### Table of calculated volume per atom and density for crystals that contain tin

Calculations with r2SCAN, carried out in VASP, provided the volume per atom and density of the 14 crystals that contain tin given in the table. The mean atomic mass depends only on the chemical formula and is therefore not a result of the calculations.

```
crystal	structure	volume per atom (Å³)	density (g/cm³)	mean atomic mass (u)
Si3Ge2Sn	Cm	23.2	4.16	58
Si3GeSn2	P3m1	24.9	4.38	66
K2GeSnBr6	Pm	35.2	3.53	75
Sn6SeS5	P-3m1	24.9	5.29	79
GeSn2C	Pmm2	21.4	6.25	81
Ge4Sn3Se7	C2/m	24.4	5.83	86
Ge11Sn5	Pm	26.6	5.44	87
Cd2GeSnAs4	I-4	26.8	5.54	89
Cu3Ag9Sn4	Pm	17.7	9.60	102
Sn7Te3Se3S	Cm	29.8	5.91	106
SrSn2	P6/mmm	33.1	5.43	108
Ni2SnBi	P-6m2	18.0	10.24	111
CuAgAuSn	F-43m	17.6	11.50	122
Ag2HgSnTe4	I-42m	34.0	6.39	131
```

The density is highest for CuAgAuSn (11.50 g/cm³) and lowest for K2GeSnBr6 (3.53 g/cm³). In general, a higher density is accompanied by a higher mean atomic mass.

This trend is not followed by GeSn2C and SrSn2. For GeSn2C, the density is 6.25 g/cm³ and the mean atomic mass is 81 u, while for SrSn2 they are 5.43 g/cm³ and 108 u. Thus the density of GeSn2C is higher, but its mean atomic mass is lower. The lower density of SrSn2 compared with GeSn2C, despite its heavier atoms, is explained by its larger volume per atom, 33.1 Å³ against 21.4 Å³. When the crystals are divided according to whether they contain silver, the mean density is 9.16 g/cm³ for the 3 that do and 5.64 g/cm³ for those that do not.

The calculations do not establish that each of these crystals can be made, and several are known only as hypothetical structures.